**Effective electron mass, effective hole mass and minimum direct gap of crystals that contain antimony**

Effective electron mass, effective hole mass and minimum direct gap of 10 crystals that contain antimony, from WC calculations in FLEUR. Before these calculations, all structures were relaxed with PBEsol. The mean atomic mass is not a calculated result. It follows from the formula.

| crystal | electron mass (mₑ) | mean atomic mass (u) | hole mass (mₑ) | minimum direct gap (eV) |
|---|---|---|---|---|
| YNiSb (half-Heusler) | 0.770 | 89.8 | 0.256 | 1.3 |
| B2SbAs (R3m) | 0.304 | 54.6 | 0.223 | 1.4 |
| Li3Sb (P6_3/mmc) | 0.277 | 35.6 | 0.437 | 1.8 |
| AlGa2Sb2P (I-4m2) | 0.176 | 73.5 | 0.107 | 0.5 |
| Al2GaSbP2 (Imm2) | 0.159 | 51.2 | 0.230 | 0.7 |
| Al2SbAs (P-4m2) | 0.128 | 62.7 | 0.189 | 0.6 |
| Al3Sb2As (P3m1) | 0.093 | 66.6 | 0.179 | 0.4 |
| Ga3SbP2 (I-4m2) | 0.068 | 65.5 | 0.116 | 0.4 |
| Na3Sb (P6_3/mmc) | 0.067 | 47.7 | 0.189 | 0.4 |
| InAlSb2 (P-4m2) | 0.034 | 96.3 | 0.075 | 0.5 |

Where minimum direct gap is larger, effective hole mass is mostly larger as well. AlGa2Sb2P and Na3Sb go against this. AlGa2Sb2P has the larger minimum direct gap (0.5 eV against 0.4 eV) but a smaller effective hole mass (0.107 mₑ against 0.189 mₑ). Crystals that contain aluminium (5 of them) average 0.156 mₑ in effective hole mass, against 0.244 mₑ for the others. Effective hole mass ranges from 0.075 mₑ for InAlSb2 to 0.437 mₑ for Li3Sb.